Using SCAN in VASP, we calculated the effective electron mass, minimum direct gap and effective hole mass of 6 crystals that contain aluminium, and the results are collected in the table below. The crystal structures had already been relaxed with PBEsol before these calculations were made. The mean atomic mass needs no calculation of this kind, as it follows from the formula alone.

| crystal | structure | electron mass (mₑ) | minimum direct gap (eV) | hole mass (mₑ) | mean atomic mass (u) |
|---|---|---|---|---|---|
| AlInO3 | R3c | 0.3 | 3.065 | 2.75 | 38.0 |
| KAlSe2 | C2/c | 0.3 | 3.352 | 1.09 | 56.0 |
| Al3InN4 | Pm | 0.3 | 2.559 | 0.75 | 31.5 |
| YAlO3 | cubic perovskite | 0.5 | 4.029 | 0.75 | 32.8 |
| Sc3Al2N5 | R-3m | 0.4 | 1.952 | 0.46 | 25.9 |
| AlGa5P6 | P31m | 0.3 | 1.834 | 0.30 | 46.8 |

YAlO3 has the largest minimum direct gap in the table, 4.029 eV, and AlGa5P6 the smallest minimum direct gap, 1.834 eV. A larger effective hole mass tends to go with a larger minimum direct gap in this table. The trend is not without exceptions. The effective hole mass of AlInO3 is larger than that of YAlO3, 2.75 mₑ compared with 0.75 mₑ, but the minimum direct gap of AlInO3 is smaller: 3.065 eV against 4.029 eV.